This table summarizes calculated values of defect formation energy and maximum shift of a host atom for 9 hydrogen interstitials. Each value comes from r2SCAN, as implemented in VASP.

| crystal | crystal structure | defect | defect formation energy (eV) | max. shift of a host atom (Å) |
|---|---|---|---|---|
| ScAl2GaO6 | R3 | H interstitial, cell of 41 atoms | 3.601 | 0.370 |
| Ti3Sb | Pm-3n | H interstitial, cell of 33 atoms | -0.696 | 0.044 |
| ReTeS | F-43m | H interstitial, cell of 25 atoms | 1.534 | 0.086 |
| KH | rock salt | H interstitial, cell of 33 atoms | 1.992 | 1.143 |
| KHgAs | P6_3/mmc | H interstitial, cell of 25 atoms | 0.777 | 0.119 |
| MgTe | wurtzite | H interstitial, cell of 37 atoms | 2.407 | 0.710 |
| CaCuSb | P6_3/mmc | H interstitial, cell of 25 atoms | 0.442 | 0.266 |
| YSe | rock salt | H interstitial, cell of 33 atoms | -0.109 | 0.228 |
| MgZnSe2 | R-3m | H interstitial, cell of 29 atoms | 1.515 | 0.378 |

In most cases, a crystal with a higher defect formation energy than another also has a larger maximum shift of a host atom. An example of an exception is provided by the H interstitial in ReTeS and the H interstitial in CaCuSb. The defect formation energy is higher for the H interstitial in ReTeS (1.534 eV) than for the H interstitial in CaCuSb (0.442 eV), but the maximum shift of a host atom is smaller for the H interstitial in ReTeS, at 0.086 Å against 0.266 Å. In terms of maximum shift of a host atom, the table spans from the H interstitial in Ti3Sb, at 0.044 Å, up to the H interstitial in KH, at 1.143 Å. All defects are taken to be neutral, with energies given for exchange of atoms with the pure elements.